Below are 10 films that contain tantalum with their mean nearest-neighbour distance, density of states near the Fermi level, surface energy and work function, as calculated in Quantum ESPRESSO with PBE.

| crystal | crystal structure | film | mean nearest-neighbour distance (Å) | DOS within 0.2 eV of the Fermi level (states/eV per atom) | surface energy (J/m²) | work function (eV) |
|---|---|---|---|---|---|---|
| TaAl(11-20) | R-3m | 7.3 Å | 2.7864 | 0.7 | 1.907 | 3.72 |
| TiTaW2(010) | Cmm2 | 6.9 Å | 2.7216 | 1.3 | 2.671 | 4.72 |
| Ta2NbRu3(110) | P4/mmm | 6.5 Å | 2.6572 | 0.8 | 2.288 | 4.54 |
| ScTaGe4(110) | F222 | 8.9 Å | 2.6244 | 0.5 | 1.440 | 3.85 |
| TiTa2W3(100) | P2/m | 5.6 Å | 2.6147 | 1.2 | 3.125 | 3.85 |
| Ta3Si4Ge2(001) | C2 | 20.0 Å | 2.6028 | 0.6 | 1.978 | 4.31 |
| TaWSi4(100) | Cmmm | 6.9 Å | 2.5809 | 0.7 | 2.225 | 4.25 |
| TaVP2(010) | Imm2 | 4.9 Å | 2.3924 | 0.9 | 2.710 | 4.71 |
| TiTaAlC(11-20) | R3m | 6.1 Å | 2.2574 | 0.7 | 2.526 | 3.54 |
| TaC(001) | rock salt | 6.7 Å | 2.1665 | 0.3 | 1.547 | 3.52 |

The highest density of states near the Fermi level in the table belongs to TiTaW2(010) (1.3 states/eV per atom), the lowest density of states near the Fermi level to TaC(001) (0.3 states/eV per atom). On the whole, the density of states near the Fermi level and the surface energy go up together: a higher density of states near the Fermi level tends to come with a higher surface energy. TaAl(11-20) and Ta3Si4Ge2(001) go the other way. Although the density of states near the Fermi level of TaAl(11-20) (0.7 states/eV per atom) is higher than that of Ta3Si4Ge2(001) (0.6 states/eV per atom), the surface energy of TaAl(11-20) (1.907 J/m²) is lower than that of Ta3Si4Ge2(001) (1.978 J/m²). The mean density of states near the Fermi level is 1.1 states/eV per atom for the 3 crystals that contain titanium and 0.6 states/eV per atom for all other crystals in the table.